For 9 crystals of space group C2/m, density and degree of spin polarisation near the Fermi level were calculated with PBE in the unnamed code and are tabulated below. The column of mean atomic mass follows directly from each formula.

| crystal | mean atomic mass (u) | density (g/cm³) | degree of spin polarisation (%) |
|---|---|---|---|
| RbKDy2S4 | 72.23 | 4.4 | 100.0 |
| Cd3CuO4 | 58.10 | 7.6 | 88.3 |
| FePd | 81.13 | 9.7 | 61.4 |
| NiPt | 126.89 | 15.7 | 60.9 |
| FeNi6Os | 74.78 | 10.9 | 17.6 |
| MnCo | 56.94 | 8.3 | 17.3 |
| Cr3S4 | 40.60 | 4.0 | 11.9 |
| MnNiPd2O4 | 48.81 | 7.2 | 10.4 |
| Nb4VN5 | 49.26 | 7.8 | 5.3 |

Among these crystals, RbKDy2S4 shows the highest degree of spin polarisation near the Fermi level and Nb4VN5 the lowest, with 100.0 % and 5.3 %. Crystals with a higher degree of spin polarisation near the Fermi level mostly have a higher mean atomic mass as well. Counter to this, the mean atomic mass of RbKDy2S4 (72.23 u) is lower than that of NiPt (126.89 u), although RbKDy2S4 has the higher degree of spin polarisation near the Fermi level (100.0 % against 60.9 %). The degree of spin polarisation near the Fermi level barely separates FePd (61.4 %) from NiPt (60.9 %), whereas the mean atomic mass does: 81.13 u against 126.89 u.